**The calculated band gap and bulk modulus of a set of crystals of space group R-3m**

The table below lists the band gap and bulk modulus of 10 crystals of space group R-3m, all calculated with LDA in VASP 6.6.1.

```
crystal,band gap (eV),bulk modulus (GPa)
TiV2B6,0.00,301
Ti2VB6,0.00,288
Y3AlN4,0.21,192
C,0.00,159
SiGe,0.32,85
NaPF4,3.25,78
NaAsF4,4.00,75
NaSbF4,3.66,63
NaBiF4,4.44,59
Ca2PI,1.32,41
```

On the whole, crystals with a higher bulk modulus have a smaller band gap, though the rule is not strict. The trend is not without exceptions. The bulk modulus of NaAsF4 is higher than that of Ca2PI, 75 GPa compared with 41 GPa, but the band gap of NaAsF4 is larger: 4.00 eV against 1.32 eV. Moving one element down its group, the bulk modulus falls at every step: NaPF4 78 GPa, NaAsF4 75 GPa, NaSbF4 63 GPa, NaBiF4 59 GPa.

With LDA, calculated band gaps tend to come out smaller than those found by measurement.